Crystals of space group Amm2: band gap, volume per atom, density of states near the Fermi level and density

Listed here are 9 crystals of space group Amm2 together with their band gap, volume per atom, density of states near the Fermi level and density, each obtained from an LDA calculation in CP2K.

```
crystal,band gap (eV),volume per atom (Å³),DOS within 0.2 eV of the Fermi level (states/eV per atom),density (g/cm³)
Mn5FeGe2,0.000,11.106,0.827,8.9
AlAgTe2,0.000,26.093,0.233,6.2
Ti3Al4Mo3,0.000,14.978,0.427,6.0
AlCuTe2,0.000,24.218,0.230,5.9
Si5Pb3,0.000,25.133,0.156,6.3
GeSn,0.000,22.116,0.371,7.2
InCuSn2O6,0.000,13.067,0.306,6.5
AlCuS2,0.000,16.613,0.153,3.9
Al2B2SbN3,0.000,13.687,0.162,3.6
```

Sorting the table by density shows the density of states near the Fermi level changing in the same direction in most cases, if not in all. Not every pair follows it, however. For Si5Pb3 the density is 6.3 g/cm³ and for Ti3Al4Mo3 it is 6.0 g/cm³, so Si5Pb3 has the higher density, but its density of states near the Fermi level of 0.156 states/eV per atom is lower than the 0.427 states/eV per atom found for Ti3Al4Mo3. A mean density of 5.1 g/cm³ is found for the 5 crystals that contain aluminium, compared with 7.2 g/cm³ for all other entries.